The table lists mean nearest-neighbour distance and elastic constant C44 for 17 crystals of four elements, calculated with PET-OMAD-S in UPET. The mean atomic mass follows directly from the composition and is not a calculation result.

```
crystal            mean nearest-neighbour distance (Å)  C44 (GPa)  mean atomic mass (u)
MgCdAgSn (F-43m)                                3.0036          4                 90.82
LiMgAgSn (F-43m)                                2.8743         42                 64.46
Mg3Sn3SeS5 (P3m1)                               2.7111         46                 55.69
AlTlHgTe4 (I-4)                                 2.7024         17                134.62
Mg3Cd4Se5S2 (R3m)                               2.5520         12                 70.11
Mg2SiGeSe6 (R3)                                 2.4660         23                 62.32
ZnCd2HgS4 (P-4m2)                               2.4562         28                 77.38
AlGaIn2S6 (R3)                                  2.4333         23                 51.87
VZn2InAs4 (I-4)                                 2.4155         18                 74.53
Ba2CuIO2 (R-3m)                                 2.3514         11                 82.85
InAg2IN2 (I-4m2)                                2.3293         15                 80.91
MgAl2GeC (P3m1)                                 2.2742         56                 32.58
Ba2ZrTiO6 (Fm-3m)                               2.1711         97                 50.97
TiTaNbC3 (I4mm)                                 2.1572        125                 59.63
Sc6AlInN8 (P-42m)                               2.0435         67                 32.72
ScAlGaN3 (I4mm)                                 2.0287        185                 30.61
TiWSi2C4 (P3m1)                                 1.9247         43                 41.99
```

- The data show a tendency for elastic constant C44 to decrease as mean atomic mass increases: entries with a higher mean atomic mass mostly have a lower elastic constant C44.
- The tendency does not hold for TiTaNbC3 compared with TiWSi2C4. With mean atomic mass values of 59.63 u and 41.99 u, their elastic constants C44 are 125 GPa and 43 GPa, so the elastic constant C44 of TiTaNbC3 is higher.
- The comparison of LiMgAgSn with AlGaIn2S6 runs against the tendency too: mean atomic mass is 64.46 u for LiMgAgSn and 51.87 u for AlGaIn2S6, so LiMgAgSn has the higher mean atomic mass, but elastic constant C44 is 42 GPa for LiMgAgSn and 23 GPa for AlGaIn2S6, which makes it higher for LiMgAgSn.
- AlGaIn2S6 and Ba2ZrTiO6 have nearly the same mean atomic mass (51.87 u and 50.97 u) but clearly different elastic constants C44 (23 GPa and 97 GPa).
- Averaged over the 3 entries that contain nitrogen, the elastic constant C44 is 89 GPa, compared with 39 GPa for the rest.